For 14 crystals that contain oxygen, the table gives the volume per atom, transverse speed of sound and elastic constant C11, as calculated with r2SCAN in the unnamed code.

```
crystal	volume per atom (Å³)	transverse speed of sound (km/s)	C11 (GPa)
ReO3 (ReO3 type)	13.15	4.346	688.12
MgSiO3 (R3c)	8.36	6.251	498.61
Al3GaO6 (R3)	8.77	5.593	476.00
KLaZr2O6 (Fm-3m)	14.17	4.180	348.10
SrGeO3 (cubic perovskite)	11.00	4.663	333.03
GeO2 (P4_2/mnm)	9.31	4.886	327.78
HfGeO4 (P-42_1m)	10.91	3.920	302.54
Lu6AlGaO12 (R-3)	12.54	2.946	301.85
SnO2 (P4_2/mnm)	12.09	3.771	254.09
TaAgO3 (Fd-3m)	14.13	2.962	217.26
Sr3MgO4 (P4/mmm)	15.61	3.636	176.83
ZrTeO (P2_13)	18.71	2.501	160.47
Cu2O (Pn-3m)	12.76	1.087	139.05
Zn5CdS3O3 (P3m1)	16.30	2.381	137.99
```

In most cases, the crystal with the higher transverse speed of sound also has the higher elastic constant C11. Counterexample: Al3GaO6 and ReO3. Transverse speed of sound: 5.593 km/s and 4.346 km/s. Elastic constant C11: 476.00 GPa and 688.12 GPa. So Al3GaO6 has the higher transverse speed of sound and yet the lower elastic constant C11. Likewise, GeO2 has a higher transverse speed of sound than KLaZr2O6 (4.886 km/s compared with 4.180 km/s), whereas its elastic constant C11 is lower (327.78 GPa compared with 348.10 GPa). Transverse speed of sound: maximum 6.251 km/s (MgSiO3), minimum 1.087 km/s (Cu2O).